Calculations with PBE0 in VASP 6.6.1 supply the band gaps of 8 crystals that contain tin, which the following table sets side by side. All calculations start from crystal structures that HSE06 has already relaxed. The mean atomic mass does not come from the calculations. It follows directly from the chemical formula.

| crystal | structure | mean atomic mass (u) | band gap (eV) |
|---|---|---|---|
| SrSnO3 | I4/mcm | 50.9 | 4.223 |
| Mg2GeSnO6 | C2/m | 33.6 | 4.977 |
| ZnSnP2 | I-42d | 61.5 | 2.324 |
| SnSiO4 | I-4 | 35.1 | 5.981 |
| MgSn2SeS2 | I4/mmm | 67.5 | 1.557 |
| ZrSiGeSnO8 | I-4m2 | 36.6 | 5.559 |
| SiGeSn2O8 | I-4m2 | 38.8 | 4.405 |
| ZnSnO3 | R3c | 46.4 | 3.853 |

Between MgSn2SeS2, at 1.557 eV, and SnSiO4, at 5.981 eV, lie the band gaps of all the other crystals. Crystals with a larger band gap mostly have a lower mean atomic mass. The trend does not hold for SrSnO3 and ZnSnO3. The band gap of SrSnO3 (4.223 eV) exceeds that of ZnSnO3 (3.853 eV), while the mean atomic mass of SrSnO3 (50.9 u) is higher than the 46.4 u of ZnSnO3.